## Calculated mean nearest-neighbour distance, work function, density of states near the Fermi level and surface energy for films that contain silicon

The 11 films that contain silicon in this table are compared by mean nearest-neighbour distance, work function, density of states near the Fermi level and surface energy. The calculations used LDA and were run in VASP.

```
crystal	crystal structure	film	mean nearest-neighbour distance (Å)	work function (eV)	DOS within 0.2 eV of the Fermi level (states/eV per atom)	surface energy (J/m²)
WSi2(001)	I4/mmm	3.9 Å	2.503	4.6	1.14	2.717
Ru5Si3(100)	Pbam	13.0 Å	2.379	4.8	0.85	2.893
TiMoSi2(010)	P2_1/m	7.9 Å	2.446	4.8	0.82	2.424
TiCoNi2Si2(010)	Pmc2_1	20.5 Å	2.276	4.3	0.80	2.645
HfTiSi2(010)	P2_1/m	3.7 Å	2.508	4.4	0.75	2.263
TiTaSi4(110)	F222	6.2 Å	2.427	4.5	0.68	2.832
MoSiGe(110)	I4mm	9.1 Å	2.542	4.5	0.55	2.252
TiSi2(010)	Fddd	8.1 Å	2.479	4.7	0.54	2.260
CoSi2(111)	fluorite	15.3 Å	2.277	5.3	0.46	1.766
PdSi(001)	Pnma	12.1 Å	2.406	4.8	0.43	1.899
MgAl2InSi2(100)	Pmn2_1	6.0 Å	2.609	4.3	0.25	0.836
```

No crystal in the table exceeds the surface energy of Ru5Si3(100), which is 2.893 J/m², and none falls below that of MgAl2InSi2(100), which is 0.836 J/m². With some exceptions, the crystals with higher surface energies are also those with higher densities of states near the Fermi level. Compare TiTaSi4(110) (surface energy 2.832 J/m², density of states near the Fermi level 0.68 states/eV per atom) with TiMoSi2(010) (surface energy 2.424 J/m², density of states near the Fermi level 0.82 states/eV per atom). The surface energy is higher for TiTaSi4(110), but the density of states near the Fermi level is lower, contrary to the tendency.